## Data on Debye temperature, elastic constant C11, longitudinal speed of sound and volume per atom for crystals of two elements

Values of Debye temperature, elastic constant C11, longitudinal speed of sound and volume per atom are given for 14 crystals of two elements. All were calculated with r2SCAN in GPAW 26.7.0.

| crystal | structure | elastic Debye temperature (K) | C11 (GPa) | longitudinal speed of sound (km/s) | volume per atom (Å³) |
|---|---|---|---|---|---|
| SiPb3 | P-4m2 | 129.35 | 55.3 | 2.649 | 35.444 |
| CdTe | P6_422 | 180.55 | 66.5 | 3.325 | 31.193 |
| CaCl2 | fluorite | 280.31 | 96.8 | 5.080 | 25.046 |
| LiSb | P4/mmm | 219.78 | 132.2 | 3.647 | 21.737 |
| SiGe | wurtzite | 474.83 | 178.8 | 6.575 | 21.434 |
| HfAl2 | cubic Laves | 477.20 | 282.0 | 5.995 | 17.150 |
| Al2Ir | antifluorite | 307.24 | 204.5 | 5.095 | 16.777 |
| CdO | zinc blende | 203.53 | 116.3 | 4.442 | 16.316 |
| Li2S | antifluorite | 603.71 | 86.5 | 7.325 | 15.545 |
| AlPt | P2_13 | 348.16 | 317.1 | 4.965 | 14.599 |
| GaRu | CsCl type | 438.62 | 340.1 | 5.919 | 13.517 |
| BP | zinc blende | 1098.22 | 361.2 | 11.624 | 11.688 |
| CoSi | P2_13 | 661.72 | 418.5 | 7.885 | 10.627 |
| FeCo | WC type | 620.08 | 547.0 | 7.337 | 10.010 |

Where the longitudinal speed of sound is higher, the Debye temperature is mostly higher as well. The tendency does not hold in every case. Compare CaCl2 and AlPt: the former has the higher longitudinal speed of sound (5.080 km/s against 4.965 km/s), but its Debye temperature is lower (280.31 K against 348.16 K). SiPb3 has the lowest longitudinal speed of sound in the table, at 2.649 km/s. The highest longitudinal speed of sound, 11.624 km/s, is found for BP.